Calculated work function and density of states near the Fermi level of films with (100) faces

For 16 films with (100) faces we ran PBE calculations in CP2K 2026.2. The table shows the resulting work function and density of states near the Fermi level. Structure relaxation was done beforehand, using LDA.

```json
[
  {"crystal": "TiTaAl4(100)", "crystal structure": "P2/m", "film": "6.0 Å", "work function (eV)": 4.40, "DOS within 0.2 eV of the Fermi level (states/eV per atom)": 0.548},
  {"crystal": "WP(100)", "crystal structure": "–", "film": "11 Å, P at the surface", "work function (eV)": 4.91, "DOS within 0.2 eV of the Fermi level (states/eV per atom)": 0.465},
  {"crystal": "LaPd2As2(100)", "crystal structure": "I4/mmm", "film": "12.7 Å", "work function (eV)": 3.70, "DOS within 0.2 eV of the Fermi level (states/eV per atom)": 0.378},
  {"crystal": "MoSiGe(100)", "crystal structure": "Pmn2_1", "film": "8.4 Å", "work function (eV)": 4.67, "DOS within 0.2 eV of the Fermi level (states/eV per atom)": 0.328},
  {"crystal": "InPt2As(100)", "crystal structure": "Pmn2_1", "film": "7.4 Å", "work function (eV)": 4.59, "DOS within 0.2 eV of the Fermi level (states/eV per atom)": 0.373},
  {"crystal": "PdSe2(100)", "crystal structure": "Pa-3", "film": "12.4 Å", "work function (eV)": 4.86, "DOS within 0.2 eV of the Fermi level (states/eV per atom)": 0.459},
  {"crystal": "CaMoS2Cl(100)", "crystal structure": "I-4m2", "film": "5.7 Å", "work function (eV)": 4.30, "DOS within 0.2 eV of the Fermi level (states/eV per atom)": 0.444},
  {"crystal": "NiGe(100)", "crystal structure": "–", "film": "8 Å, Ge at the surface", "work function (eV)": 4.59, "DOS within 0.2 eV of the Fermi level (states/eV per atom)": 0.554},
  {"crystal": "CoHgPd2O4(100)", "crystal structure": "C2/m", "film": "5.9 Å", "work function (eV)": 3.69, "DOS within 0.2 eV of the Fermi level (states/eV per atom)": 0.452},
  {"crystal": "LaPd2Sb2(100)", "crystal structure": "P4/nmm", "film": "9.2 Å", "work function (eV)": 4.08, "DOS within 0.2 eV of the Fermi level (states/eV per atom)": 0.495},
  {"crystal": "WMoSi4(100)", "crystal structure": "C2/m", "film": "15.6 Å", "work function (eV)": 4.53, "DOS within 0.2 eV of the Fermi level (states/eV per atom)": 0.278},
  {"crystal": "AlNi2Bi(100)", "crystal structure": "Pmn2_1", "film": "3.9 Å", "work function (eV)": 4.08, "DOS within 0.2 eV of the Fermi level (states/eV per atom)": 0.738},
  {"crystal": "NbMoAs2(100)", "crystal structure": "Imm2", "film": "6.7 Å", "work function (eV)": 4.29, "DOS within 0.2 eV of the Fermi level (states/eV per atom)": 0.875},
  {"crystal": "TaNbAsP(100)", "crystal structure": "Imm2", "film": "8.3 Å", "work function (eV)": 4.69, "DOS within 0.2 eV of the Fermi level (states/eV per atom)": 0.646},
  {"crystal": "PdPt(100)", "crystal structure": "P4/nmm", "film": "6.9 Å", "work function (eV)": 4.83, "DOS within 0.2 eV of the Fermi level (states/eV per atom)": 1.874},
  {"crystal": "HfAl3(100)", "crystal structure": "I4/mmm", "film": "3.9 Å", "work function (eV)": 4.10, "DOS within 0.2 eV of the Fermi level (states/eV per atom)": 0.536}
]
```

The work function ranges from 3.69 eV for CoHgPd2O4(100) up to 4.91 eV for WP(100). We do not see any clear link between density of states near the Fermi level and work function for these crystals.